Calculated density of states near the Fermi level and formation energy of crystals that contain tellurium

For 10 crystals that contain tellurium, the density of states near the Fermi level and formation energy were calculated with rVV10. The program used was the unnamed code. The table below shows the results.

\begin{tabular}{lrrr}
\hline
crystal & structure & DOS within 0.2 eV of the Fermi level (states/eV per atom) & formation energy (eV/atom) \\
\hline
WTe2 & CdI2 type & 0.38 & 0.2154 \\
MoSnTe4 & P-6m2 & 0.40 & -0.0172 \\
W3Te2Se4 & P3m1 & 0.37 & -0.0615 \\
NbSbTe4 & P-6m2 & 0.88 & -0.0927 \\
Ga2GeTe2Se2 & R-3m & 0.50 & -0.0929 \\
Sn3Te2Se4 & P3m1 & 0.40 & -0.2046 \\
VTe2 & CdI2 type & 0.88 & -0.2407 \\
HfWTe3S & P3m1 & 0.37 & -0.3741 \\
ZrSnTe4 & P-3m1 & 0.41 & -0.4450 \\
ZrHfTe2Se2 & P2/m & 0.16 & -1.0356 \\
\hline
\end{tabular}

WTe2 has the highest formation energy, 0.2154 eV/atom. ZrHfTe2Se2 has the lowest, -1.0356 eV/atom. There is no clear trend linking the formation energy to the density of states near the Fermi level in this set of crystals. Although NbSbTe4 and Ga2GeTe2Se2 are almost equal in formation energy (-0.0927 eV/atom, -0.0929 eV/atom), they differ clearly in density of states near the Fermi level (0.88 states/eV per atom, 0.50 states/eV per atom).